## Films that contain aluminium and their band gap and electron affinity

For 10 films that contain aluminium, the band gap and electron affinity were obtained from PBEsol calculations carried out with PySCF, and the results are collected in the following table. The atomic positions and cell shapes had been optimized beforehand with PBE.

\begin{tabular}{lrrrr}
\hline
crystal & crystal structure & film & band gap (eV) & electron affinity (eV) \\
\hline
AlIn4Sb3As2(11-20) & R3m & 6.8 Å & 0.3 & 4.56 \\
AlCuTe2(110) & I-42d & 8.6 Å & 0.9 & 4.07 \\
Al2SbAs(11-20) & R3m & 8.5 Å & 0.8 & 4.13 \\
AlP(110) & zinc blende & 9.7 Å & 0.9 & 4.80 \\
AlBSbAs(11-20) & R3m & 3.9 Å & 1.3 & 4.09 \\
AlInSbAs(11-20) & R3m & 6.6 Å & 0.3 & 4.61 \\
Al3SbAs2(100) & I-4m2 & 4.2 Å & 1.4 & 3.67 \\
AlAs(110) & zinc blende & 6.1 Å & 0.2 & 5.19 \\
InAlSb2(11-20) & R3m & 4.5 Å & 1.2 & 3.84 \\
Al5SbAs3P(010) & Imm2 & 4.1 Å & 1.3 & 3.69 \\
\hline
\end{tabular}

Of all the entries, AlAs(110) shows the largest electron affinity (5.19 eV) and Al3SbAs2(100) the smallest (3.67 eV). A larger electron affinity is usually accompanied by a smaller band gap in this table. Not every crystal fits. AlP(110) has a larger electron affinity than AlIn4Sb3As2(11-20) (4.80 eV against 4.56 eV), but a larger band gap (0.9 eV against 0.3 eV).